Films that contain aluminium: minimum direct gap, electron affinity and ionisation energy

This table lists the minimum direct gap, electron affinity and ionisation energy of 11 films that contain aluminium. We calculate all values with LAK in VASP 6.6.1. Before these calculations, we relax all crystal structures with r2SCAN.

| crystal | crystal structure | film | minimum direct gap (eV) | electron affinity (eV) | ionisation energy (eV) |
|---|---|---|---|---|---|
| Al2Ga3InSb6(010) | Cm | 6.6 Å | 0.7 | 4.527 | 4.868 |
| AlGa2Sb2As(010) | Imm2 | 8.6 Å | 1.2 | 3.797 | 4.840 |
| AlIn2Sb3(11-20) | P3m1 | 9.1 Å | 1.4 | 3.725 | 4.848 |
| AlAgO2(010) | Pna2_1 | 10.3 Å | 1.5 | 4.831 | 6.080 |
| Al4GaSb5(010) | Imm2 | 10.9 Å | 1.6 | 3.968 | 4.933 |
| InAlN2(010) | Pna2_1 | 10.0 Å | 1.7 | 3.954 | 5.700 |
| AlSb(11-20) | wurtzite | 4.4 Å | 1.9 | 3.647 | 5.462 |
| Al2PN(11-20) | P3m1 | 6.9 Å | 2.2 | 3.377 | 5.582 |
| AlAs(10-10) | wurtzite | 13.9 Å | 2.3 | 3.579 | 5.629 |
| AlN(110) | zinc blende | 7.8 Å | 3.4 | 2.804 | 5.661 |
| AlPO4(110) | C222_1 | 10.2 Å | 6.0 | 2.607 | 8.518 |

Al2Ga3InSb6(010) shows the smallest minimum direct gap (0.7 eV), while AlPO4(110) shows the largest (6.0 eV). A larger minimum direct gap generally goes with a smaller electron affinity in this table. Compare AlAgO2(010) with AlGa2Sb2As(010): AlAgO2(010) has a larger minimum direct gap (1.5 eV against 1.2 eV), and still its electron affinity is larger (4.831 eV against 3.797 eV). The tendency likewise fails for Al4GaSb5(010) and AlIn2Sb3(11-20). With 1.6 eV, the minimum direct gap of Al4GaSb5(010) is larger than the 1.4 eV of AlIn2Sb3(11-20), while the electron affinity of Al4GaSb5(010) is larger, at 3.968 eV against 3.725 eV. Averaged over the 5 crystals that contain antimony, the minimum direct gap comes to 1.4 eV. The other crystals give a mean of 2.9 eV.